We use VASP with r2SCAN to calculate the mean nearest-neighbour distance and electron affinity of 7 single layers that contain bromine. The table shows the results.

\begin{tabular}{lrr}
\hline
crystal & mean nearest-neighbour distance (Å) & electron affinity (eV) \\
\hline
HfBr2 & 2.75 & 3.4 \\
ZrBr2 & 2.76 & 3.8 \\
ZrPbBr6 & 2.69 & 4.2 \\
TiBr2 & 2.60 & 4.2 \\
HgBr2 & 2.66 & 4.8 \\
CrBr3 & 2.51 & 4.9 \\
ZnCoBr4 & 2.60 & 5.3 \\
\hline
\end{tabular}

ZrBr2 has the largest mean nearest-neighbour distance in the table (2.76 Å), and CrBr3 has the smallest mean nearest-neighbour distance (2.51 Å). The electron affinity and the mean nearest-neighbour distance mostly move in opposite directions: a larger electron affinity usually comes with a smaller mean nearest-neighbour distance. The trend breaks for HgBr2 and TiBr2. Although the electron affinity of HgBr2 is larger (4.8 eV, compared with 4.2 eV for TiBr2), the mean nearest-neighbour distance of HgBr2 is larger (2.66 Å, compared with 2.60 Å).